## A table of crystals of two elements with their bulk modulus, minimum direct gap and Young's modulus

For this exercise, the bulk modulus, minimum direct gap and Young's modulus of 17 crystals of two elements were calculated with r2SCAN+D3(BJ), using VASP, and collected in the table below.

```
crystal	bulk modulus (GPa)	minimum direct gap (eV)	Young's modulus (GPa)
SnBr4 (P-43m)	5.95	2.397	9.95
SnCl4 (P-43m)	7.36	3.443	12.43
CO2 (rutile)	10.67	7.690	13.62
HSe (P4_12_12)	11.14	2.991	13.67
SiS2 (Ibam)	17.22	3.509	21.41
AuBr (P4_2/ncm)	18.78	1.873	20.21
HgBr (I4/mmm)	23.06	2.867	19.10
HgCl (I4/mmm)	24.91	3.334	18.58
GaS (R-3m)	39.69	2.091	62.50
CdTe (wurtzite)	42.09	1.253	36.47
SiS2 (CdI2 type)	48.38	2.348	83.10
MoSe2 (P6_3/mmc)	52.20	1.499	88.25
GaSb (wurtzite)	56.65	0.446	85.04
CdSe (NiAs type)	73.37	0.622	44.34
AlAs (zinc blende)	78.74	2.750	114.46
Cu2O (Pn-3m)	129.68	0.801	10.06
BAs (zinc blende)	144.30	3.453	316.60
```

The highest bulk modulus in the table belonged to BAs, at 144.30 GPa, while SnBr4 had the lowest bulk modulus, at 5.95 GPa. When the crystals were compared by bulk modulus and by Young's modulus, a higher bulk modulus was mostly matched by a higher Young's modulus. One exception was Cu2O. Its bulk modulus of 129.68 GPa was higher than the 17.22 GPa of SiS2 (Ibam), but its Young's modulus of 10.06 GPa was lower than the 21.41 GPa of SiS2 (Ibam). For the 3 entries that contain bromine, the mean bulk modulus came to 15.93 GPa, whereas the other entries gave 52.60 GPa.